The following 6 crystals of space group Fm-3m that contain platinum were calculated with PBE in CP2K, and the table reports their band gap and formation energy.

| crystal | band gap (eV) | formation energy (eV/atom) |
|---|---|---|
| Rb2PtI6 | 0.5 | -0.965 |
| K2PtI6 | 0.4 | -0.926 |
| Na2PtI6 | 0.2 | -0.718 |
| FeNi6Pt | 0.0 | -0.081 |
| Li3Pt | 0.0 | -0.416 |
| LiPt7 | 0.0 | -0.257 |

There is a general tendency for the formation energy to decrease as the band gap increases, with some departures from it. The series Na2PtI6 -0.718 eV/atom, K2PtI6 -0.926 eV/atom, Rb2PtI6 -0.965 eV/atom shows the formation energy decreasing steadily as one element moves down its group.